Summary of band gaps across crystals of three elements

I've put the band gaps of 8 crystals of three elements into the table below. The figures come from HSE06@PBE calculations run in GPAW 26.7.0. I should mention that the crystal structures were relaxed beforehand with PBEsol, not with the method used here. The mean atomic mass isn't a calculated result, of course: it follows directly from the formula.

```
crystal          mean atomic mass (u)  band gap (eV)
Cs2SiF6 (Fm-3m)                 45.32          9.472
GeSnC2 (P-4m2)                  53.84          2.081
HfSnO3 (P4mm)                   69.04          2.228
Zr3SiO8 (Amm2)                  35.81          5.310
GeSnSe4 (I-4)                   84.54          2.007
Zr3HfS8 (Amm2)                  59.05          1.898
CaCdF4 (C2/m)                   38.08          6.450
Si4SnC5 (Imm2)                  29.11          1.725
```

Cs2SiF6 has the largest band gap in the table, at 9.472 eV, and Si4SnC5 the smallest, at 1.725 eV. The band gap and the mean atomic mass seem to vary quite independently of each other in these crystals.